Maximum atomic spin moment, density and volume per atom of crystals that contain nickel

We calculate the maximum atomic spin moment, density and volume per atom of 18 crystals that contain nickel with PBEsol, using VASP 6.6.1, and collect the results below.

```
crystal      structure  max. spin moment of an atom (μB)  density (g/cm³)  volume per atom (Å³)
Cs3NiCl5        I4/mcm                               1.4             3.53                33.179
Mn2Cd3Ni        P4/mmm                               3.4             8.85                15.816
YNi3              R-3m                               0.0             7.97                13.808
Fe3NiP           Pm-3m                               2.2             6.28                13.598
Ba2Zr2Ni3O8     I4/mmm                               0.2             6.21                13.571
Ni2PdPt          I-4m2                               0.7            13.66                12.732
Fe3NiPtIr         P4mm                               3.0            13.52                12.563
CoNi2         fluorite                               1.8             7.92                12.328
CoNiRhRu            Pc                               1.7            11.03                12.106
Fe9NiPdPt           Pm                               2.7             9.94                12.011
FeNiCu5Pt         Amm2                               2.8            11.00                11.842
AlNiCu3             Cm                               0.2             7.75                11.834
Ni4Pt             C2/m                               0.7            12.47                11.453
Mg2FeNiF8         Immm                               3.7             3.89                11.210
FeNi         CsCl type                               2.7             8.63                11.025
CrFeNi2           Pmmm                               2.3             8.70                10.745
NbMn2NiO6           R3                               4.1             5.77                10.286
Li3Co2NiO6        C2/m                               0.8             5.05                 8.037
```

The density gives no useful indication of the volume per atom here. Density is the ratio of mean atomic mass to volume per atom. In units of u and Å³, this ratio times 1.6605 gives the density in g/cm³. The density ranges from 3.53 g/cm³ for Cs3NiCl5 up to 13.66 g/cm³ for Ni2PdPt.